# Ionisation energy, band gap and electron affinity of films that contain carbon

This table covers 10 films that contain carbon. For each crystal it gives the ionisation energy, band gap and electron affinity. The values come from calculations with HSE06@PBE, run in GPAW 26.7.0. The structures used here were not relaxed with the same method. Their relaxation had been done with PBEsol.

```
crystal	crystal structure	film	ionisation energy (eV)	band gap (eV)	electron affinity (eV)
Sr2Li2TeC(100)	Pmn2_1	8.2 Å	2.8	0.649	2.1
B2CS(11-20)	R3m	8.7 Å	5.2	1.448	3.7
Sr2CN2Cl2(010)	C2/m	6.3 Å	5.4	4.081	1.3
CO2(0001)	P3_221	4.6 Å	10.7	7.666	3.0
BaP2C(10-10)	R-3m	7.5 Å	4.7	1.582	3.2
BaCSNCl(010)	P2_1/m	4.6 Å	7.2	5.372	1.8
C5S2O8(0001)	–	8 Å, S at the surface	6.9	3.853	3.0
BC2N(110)	P222_1	10.2 Å	6.0	1.224	4.8
SnC(11-20)	wurtzite	8.9 Å, H-capped	5.1	3.038	2.1
Si3Ge2C3(110)	Fmm2	9.5 Å	5.0	0.425	4.6
```

The highest ionisation energy belongs to CO2(0001). The lowest ionisation energy belongs to Sr2Li2TeC(100). In most cases, the crystal with the larger band gap also has the higher ionisation energy. SnC(11-20) and BC2N(110) go against this tendency. The band gap of SnC(11-20) is larger, at 3.038 eV against 1.224 eV. Yet its ionisation energy is lower, at 5.1 eV against 6.0 eV.